**Calculated mean nearest-neighbour distance, formation energy and density for crystals that contain cadmium**

Here are 7 crystals that contain cadmium. The mean nearest-neighbour distance, formation energy and density in each row come from PBEsol calculations run in VASP 6.6.1.

| crystal | mean nearest-neighbour distance (Å) | formation energy (eV/atom) | density (g/cm³) |
|---|---|---|---|
| EuCdCuPd (F-43m) | 2.9184 | -0.282 | 9.42 |
| Sr2TlCdHg4 (R-3m) | 3.1763 | -0.430 | 10.41 |
| CdPb3Se4 (Pm-3m) | 2.9991 | -0.485 | 8.08 |
| Zn3CdSe2S2 (Pm) | 2.3717 | -0.683 | 4.98 |
| Mg3CdTe2SeS (Pmm2) | 2.5833 | -0.884 | 3.96 |
| Mg3CdSe4 (Cm) | 2.5774 | -1.053 | 3.90 |
| Zn2CdO3 (P6_3mc) | 1.9958 | -1.293 | 6.10 |

Crystals with a higher formation energy mostly have a larger mean nearest-neighbour distance too. EuCdCuPd and Sr2TlCdHg4 go against this. EuCdCuPd has the higher formation energy, -0.282 eV/atom to -0.430 eV/atom, while its mean nearest-neighbour distance of 2.9184 Å is smaller than the 3.1763 Å of Sr2TlCdHg4. The formation energy ranges from -1.293 eV/atom for Zn2CdO3 up to -0.282 eV/atom for EuCdCuPd.